# Calculated volume per atom, effective electron mass and band gap of crystals of space group C2/c that contain sulfur

For 9 crystals of space group C2/c that contain sulfur, we collect here the volume per atom, effective electron mass and band gap as calculated with r2SCAN using VASP.

| crystal | volume per atom (Å³) | electron mass (mₑ) | band gap (eV) |
|---|---|---|---|
| KSbS2 | 29.84 | 0.49 | 1.8 |
| YTaS4 | 21.72 | 0.50 | 0.8 |
| LaNbS4 | 23.58 | 0.53 | 0.8 |
| AgSbS2 | 24.18 | 0.60 | 1.6 |
| K2Sb4S7 | 27.98 | 0.68 | 1.8 |
| K2P4S7 | 25.64 | 0.93 | 1.7 |
| Ag3AsS3 | 21.73 | 0.97 | 2.0 |
| Na3BS3 | 20.34 | 1.60 | 3.0 |
| K2As4S7 | 25.83 | 1.73 | 2.0 |

For the series K2P4S7 1.7 eV, K2As4S7 2.0 eV, K2Sb4S7 1.8 eV, where only one element changes down a group, the band gap does not move consistently in either direction. Broadly, crystals with a larger effective electron mass also tend to have a larger band gap. Not every crystal follows this pattern. Compare AgSbS2 and KSbS2, whose effective electron mass values are 0.60 mₑ and 0.49 mₑ, respectively. Although the effective electron mass of AgSbS2 is larger, its band gap (1.6 eV) is smaller than that of KSbS2 (1.8 eV).